A look at mean nearest-neighbour distance, elastic constant C12 and transverse speed of sound across crystals that contain zirconium

This table lists mean nearest-neighbour distance, elastic constant C12 and transverse speed of sound for 9 crystals that contain zirconium, all calculated with PBEsol in VASP.

| crystal | structure | mean nearest-neighbour distance (Å) | C12 (GPa) | transverse speed of sound (km/s) |
|---|---|---|---|---|
| ZrHfN2O | I4mm | 2.02 | 139 | 2.61 |
| ZrV3N4 | Pm-3m | 2.11 | 136 | 5.12 |
| ZrWC | P3m1 | 2.18 | 157 | 2.47 |
| ZrP | rock salt | 2.62 | 38 | 3.76 |
| ZrPtGe | half-Heusler | 2.66 | 127 | 2.50 |
| ZrGe | rock salt | 2.71 | 36 | 2.71 |
| ZrPtSn | half-Heusler | 2.74 | 109 | 2.55 |
| ZrCuPb2 | P4/nmm | 2.86 | 71 | 1.68 |
| ZrSb | rock salt | 2.89 | 23 | 2.36 |

Elastic constant C12 and mean nearest-neighbour distance mostly pull in opposite directions in this table. ZrPtSn and ZrP don't follow the trend. The elastic constant C12 of ZrPtSn is 109 GPa, that of ZrP 38 GPa, yet ZrPtSn has the larger mean nearest-neighbour distance: 2.74 Å against 2.62 Å.

Likewise, for ZrCuPb2 and ZrGe the elastic constant C12 is higher for ZrCuPb2 (71 GPa vs. 36 GPa), while the mean nearest-neighbour distance of ZrCuPb2 is larger, 2.86 Å against 2.71 Å. Of all the crystals listed, ZrWC comes out with the highest elastic constant C12, 157 GPa, while ZrSb has the lowest, 23 GPa.